# Table of effective electron mass and mean nearest-neighbour distance for crystals of space group Pmm2

In the table, 10 crystals of space group Pmm2 are given with their effective electron mass and mean nearest-neighbour distance, which were obtained from LDA calculations in CP2K.

```
crystal     electron mass (mₑ)  mean nearest-neighbour distance (Å)
AlGaB2N4                 0.422                               1.6732
Ga2B2AsN3                0.526                               1.7029
Y2AlGaN4                 0.579                               2.0130
Y2ScAlN4                 0.404                               2.0718
Al5GaAsP5                0.312                               2.3549
Al4AsP3                  0.301                               2.3611
Al4As3P                  0.361                               2.3974
Ga2In2AsP3               0.050                               2.4126
Mg6Te2SeS3               0.199                               2.5347
Cd4TeS3                  0.066                               2.5484
```

In general, the effective electron mass is smaller where the mean nearest-neighbour distance is larger. Y2AlGaN4 and AlGaB2N4 go against this. Although the mean nearest-neighbour distance of Y2AlGaN4 (2.0130 Å) is larger than that of AlGaB2N4 (1.6732 Å), a larger effective electron mass is obtained for Y2AlGaN4: 0.579 mₑ against 0.422 mₑ.